We compute the maximum shift of a host atom, outward shift of the neighbours and defect formation energy of 6 copper vacancies in crystals that contain copper with r2SCAN, using VASP 6.6.1, and collect the results in the table.

```json
[
  {"crystal": "AlCoCu", "crystal structure": "P3m1", "defect": "Cu vacancy, cell of 26 atoms", "max. shift of a host atom (Å)": 0.03, "mean outward shift of neighbours (Å)": -0.01, "defect formation energy (eV)": 1.319},
  {"crystal": "Al4CuIr", "crystal structure": "I422", "defect": "Cu vacancy, cell of 23 atoms", "max. shift of a host atom (Å)": 0.05, "mean outward shift of neighbours (Å)": -0.03, "defect formation energy (eV)": 1.073},
  {"crystal": "CdCu2SnTe4", "crystal structure": "I-42m", "defect": "Cu vacancy, cell of 31 atoms", "max. shift of a host atom (Å)": 0.12, "mean outward shift of neighbours (Å)": -0.09, "defect formation energy (eV)": 0.434},
  {"crystal": "LiCu3", "crystal structure": "I4/mmm", "defect": "Cu vacancy (site 2 of 2), cell of 31 atoms", "max. shift of a host atom (Å)": 0.14, "mean outward shift of neighbours (Å)": -0.01, "defect formation energy (eV)": 0.951},
  {"crystal": "Cu4I3Cl", "crystal structure": "P-43m", "defect": "Cu vacancy, cell of 31 atoms", "max. shift of a host atom (Å)": 0.17, "mean outward shift of neighbours (Å)": -0.01, "defect formation energy (eV)": -0.544},
  {"crystal": "Cu", "crystal structure": "fcc", "defect": "Cu vacancy, cell of 26 atoms", "max. shift of a host atom (Å)": 0.02, "mean outward shift of neighbours (Å)": -0.02, "defect formation energy (eV)": 1.041}
]
```

A larger maximum shift of a host atom tends to go with a lower defect formation energy in this set. One exception involves the Cu vacancy in AlCoCu and the Cu vacancy in Cu. The maximum shift of a host atom of the Cu vacancy in AlCoCu is larger (0.03 Å against 0.02 Å), but its defect formation energy is higher (1.319 eV against 1.041 eV). The defect formation energy ranges from −0.544 eV for the Cu vacancy in Cu4I3Cl to 1.319 eV for the Cu vacancy in AlCoCu. The defects are neutral, and their energies refer to atoms exchanged with the pure elements.